I calculated the ionisation energy and minimum direct gap for 7 films with (001) faces with PW91, using VASP 6.6.1, and list the results below. All structures used here had first been relaxed with PBE.

| crystal | crystal structure | film | ionisation energy (eV) | minimum direct gap (eV) |
|---|---|---|---|---|
| TiO2(001) | rutile | 7.4 Å | 5.8 | 1.58 |
| SnS2(001) | Fd-3m | 10.6 Å | 6.1 | 0.90 |
| GeO2(001) | P4_12_12 | 5.5 Å | 8.2 | 1.96 |
| SiO2(001) | P4_12_12 | 8.9 Å | 8.2 | 3.56 |
| HfO2(001) | I4_1/amd | 5.3 Å | 5.9 | 3.90 |
| Al2O3(001) | C2/m | 22.0 Å | 6.6 | 2.82 |
| MgHf2O5(001) | Cmcm | 10.5 Å | 5.5 | 3.78 |

At the top end of minimum direct gap is HfO2(001) with 3.90 eV. At the bottom end is SnS2(001) with 0.90 eV. There is no evident tendency linking ionisation energy and minimum direct gap among these entries.